This brief covers 16 point defects in crystals that contain selenium. The substitution energy and maximum gap near the Fermi level in the table come from my r2SCAN+D3(BJ) calculations in GPAW 26.7.0.

| crystal | crystal structure | defect | substitution energy (eV) | max. gap near the Fermi level (eV) |
|---|---|---|---|---|
| W2Se3S | P3m1 | Bi-doped, cell of 24 atoms | 5.3 | 0.3 |
| ZrHf2Se4S2 | Cm | N-doped, cell of 27 atoms | 1.0 | 1.1 |
| W2SeS3 | P3m1 | Cl-doped, cell of 24 atoms | 0.9 | 0.5 |
| Se | P3_121 | I-doped, cell of 27 atoms | 0.9 | 0.5 |
| ZrSe2 | CdI2 type | Ti-doped, cell of 27 atoms | 1.0 | 0.5 |
| Ga2SeS | R3m | I-doped, cell of 28 atoms | 2.0 | 1.6 |
| Sb2TeSe2 | R3m | Bi-doped, cell of 35 atoms | 0.6 | 0.4 |
| Hf2Se3S | Pm | Te-doped, cell of 24 atoms | 0.9 | 0.7 |
| BiSeI | Pnma | S-doped, cell of 24 atoms | 1.9 | 1.3 |
| WMoSe4 | P-6m2 | Sb-doped, cell of 24 atoms | 4.6 | 0.9 |
| WTeSe | P6_3mc | P-doped, cell of 24 atoms | 1.1 | 0.4 |
| W2Mo2Se7S | Pm | P-doped, cell of 24 atoms | 1.3 | 0.6 |
| HfSeS | P2_1/m | Te-doped, cell of 24 atoms | 1.5 | 0.9 |
| GaSe | P-6m2 | Pb-doped, cell of 32 atoms | 1.9 | 0.3 |
| Ga3InSe4 | P3m1 | Bi-doped, cell of 32 atoms | 2.3 | 0.8 |
| Mg2Al2Se5 | P-3m1 | In-doped, cell of 36 atoms | 0.8 | 1.6 |

There is no evident trend connecting the substitution energy with the maximum gap near the Fermi level in these data. Bi-doped W2Se3S has the highest substitution energy here (5.3 eV), while Bi-doped Sb2TeSe2 has the lowest (0.6 eV).

All defects are neutral. Their energies refer to atoms exchanged with the pure elements.